## Computed minimum direct gaps for a set of crystals that contain gallium

The minimum direct gaps in this table belong to 18 crystals that contain gallium and result from calculations with AM05 in ABINIT. A separate PBEsol relaxation fixed the crystal structures before this step. The column with the mean atomic mass follows from the formula and does not depend on the calculations.

```
crystal            minimum direct gap (eV)  mean atomic mass (u)
AlGaInAs3 (P3m1)                       0.2                    73
GaInN2 (R3m)                           0.3                    53
Sc2GaN3 (I4/mmm)                       0.4                    34
Ga4SbAsP2 (Pmm2)                       0.4                    67
GaAs (wurtzite)                        0.5                    72
Al2GaSb3 (P3m1)                        0.5                    81
GaInP2 (R3m)                           0.7                    62
AlGa2In3P6 (P3m1)                      0.8                    58
GaInCu2O4 (P-3m1)                      0.9                    47
Al2GaAs3 (P3m1)                        1.1                    58
GaIn3O6 (R3)                           1.5                    51
ScGaCu2O4 (P-3m1)                      1.5                    38
ScGaInN3 (P3m1)                        1.8                    45
Al2GaP3 (P3m1)                         2.1                    36
Ga3AlN4 (P-43m)                        2.4                    37
MgZnAl3GaO8 (R3m)                      4.0                    26
Sc3GaO6 (R3)                           4.4                    30
Al3GaO6 (R3)                           4.9                    25
```

Al3GaO6 has the largest minimum direct gap in the table, 4.9 eV, and AlGaInAs3 has the smallest, 0.2 eV. In general, a higher mean atomic mass goes with a smaller minimum direct gap in this table. Al2GaAs3 does not fit this tendency: its mean atomic mass is higher than that of Sc2GaN3 (58 u against 34 u), yet its minimum direct gap is larger, 1.1 eV against 0.4 eV. Go down the group in Al2GaP3 2.1 eV, Al2GaAs3 1.1 eV, Al2GaSb3 0.5 eV, and the minimum direct gap decreases each time. Averaged over the 6 crystals that contain oxygen, the minimum direct gap comes to 2.9 eV. The other crystals give a mean of 0.9 eV.